**Computed change in volume per atom and distance to the site's neighbours of sulfur-doped crystals**

The table below lists the change in volume per atom and distance to the site's neighbours of 10 sulfur-doped crystals, all calculated with PET-OMat-S in UPET 0.3.1.

```
crystal     crystal structure                                                             defect  change in volume (%)  mean distance to neighbours (Å)
Ca2TeSe                P4/mmm                                          S-doped, cell of 32 atoms                −0.606                            3.016
Hf3Ge3N8                   R3                                          S-doped, cell of 28 atoms                 4.247                            2.405
Ag4TeSe5                 I4/m                                          S-doped, cell of 30 atoms                 0.195                            2.768
MgSnN2                  P-6m2                                          S-doped, cell of 32 atoms                 4.457                            2.438
Zr3Hf3C2N2                 Pm                                          S-doped, cell of 30 atoms                 2.609                            2.466
Ge3N4                   Fd-3m                                          S-doped, cell of 28 atoms                 4.530                            2.288
Au2PbP2                  Cmcm                                          S-doped, cell of 30 atoms                 0.749                            2.398
RbSn2AsBr2              P-6m2                                          S-doped, cell of 24 atoms                −0.459                            3.257
InAs                 wurtzite  S-doped, −2% biaxial strain in the (0001) plane, cell of 36 atoms                 0.135                            2.662
Mg2SiSnN4                 I-4                                          S-doped, cell of 40 atoms                 2.707                            2.210
```

The change in volume per atom is largest for S-doped Ge3N4 and smallest for S-doped Ca2TeSe, with values of 4.530 % and −0.606 % respectively. Taken as a whole, the entries with a larger change in volume per atom show a smaller distance to the site's neighbours in most cases.

One departure concerns S-doped MgSnN2 and S-doped Au2PbP2. The change in volume per atom is 4.457 % for S-doped MgSnN2 and 0.749 % for S-doped Au2PbP2, while the distance to the site's neighbours is 2.438 Å and 2.398 Å respectively, so the distance to the site's neighbours of S-doped MgSnN2 is larger despite the larger change in volume per atom. Of the crystals in the table, 5 contain nitrogen. Their mean change in volume per atom is 3.710 %, while that of the rest is 0.003 %.